Calculated mean nearest-neighbour distance and effective hole mass of crystals that contain scandium

For 10 crystals that contain scandium, the mean nearest-neighbour distance and effective hole mass were calculated with r2SCAN, using VASP 6.6.1. The values are given in the table below. The values of the mean atomic mass follow directly from the chemical formula and are not calculated results.

<table>
<tr><th>crystal</th><th>structure</th><th>mean nearest-neighbour distance (Å)</th><th>mean atomic mass (u)</th><th>hole mass (mₑ)</th></tr>
<tr><td>ScPO4</td><td>I4_1/amd</td><td>1.64</td><td>23.3</td><td>2.4</td></tr>
<tr><td>YScBN3</td><td>Imm2</td><td>1.93</td><td>31.1</td><td>1.2</td></tr>
<tr><td>LaYSc2O6</td><td>R32</td><td>2.12</td><td>41.4</td><td>0.8</td></tr>
<tr><td>ScAlIn2N4</td><td>I-4m2</td><td>2.14</td><td>44.7</td><td>0.8</td></tr>
<tr><td>Sc2AlInN4</td><td>C2/m</td><td>2.16</td><td>36.0</td><td>0.7</td></tr>
<tr><td>YSc2AlN4</td><td>Cccm</td><td>2.19</td><td>32.7</td><td>0.4</td></tr>
<tr><td>Y3Sc3AlN7</td><td>Cm</td><td>2.21</td><td>37.6</td><td>0.4</td></tr>
<tr><td>Sc2AlIn2N5</td><td>R-3m</td><td>2.23</td><td>41.7</td><td>0.6</td></tr>
<tr><td>YSc4InN6</td><td>Cm</td><td>2.23</td><td>39.0</td><td>0.4</td></tr>
<tr><td>ScIn2N3</td><td>Immm</td><td>2.29</td><td>52.8</td><td>0.5</td></tr>
</table>

For most entries, a larger effective hole mass is accompanied by a smaller mean nearest-neighbour distance. Sc2AlIn2N5 and YSc2AlN4 run against this tendency. Although Sc2AlIn2N5 has the larger effective hole mass (0.6 mₑ, compared with 0.4 mₑ for YSc2AlN4), its mean nearest-neighbour distance of 2.23 Å is larger than the 2.19 Å of YSc2AlN4.